Density of states near the Fermi level and lattice parameter a of selected crystals with the hcp structure

The following table summarizes calculated density of states near the Fermi level and lattice parameter a for 16 crystals with the hcp structure. The calculations employed r2SCAN as implemented in the unnamed code.

```
crystal  DOS within 0.2 eV of the Fermi level (states/eV per atom)   a (Å)
Hf                                                           0.664  3.1989
Li                                                           0.451  3.0961
Ge                                                           0.403  3.0007
Cd                                                           0.205  2.9625
Ta                                                           1.218  2.8874
Ag                                                           0.265  2.8855
Nb                                                           1.314  2.8594
W                                                            0.861  2.7548
Mo                                                           1.158  2.7363
Pd                                                           2.174  2.7357
Pt                                                           1.580  2.7337
Rh                                                           1.606  2.7041
Cu                                                           0.311  2.5305
Co                                                           0.792  2.4728
Fe                                                           1.151  2.4339
Be                                                           0.064  2.2658
```

Within this table, no clear relation between the density of states near the Fermi level and the lattice parameter a is apparent. The largest lattice parameter a in the table, 3.1989 Å, belongs to Hf, and the smallest, 2.2658 Å, to Be.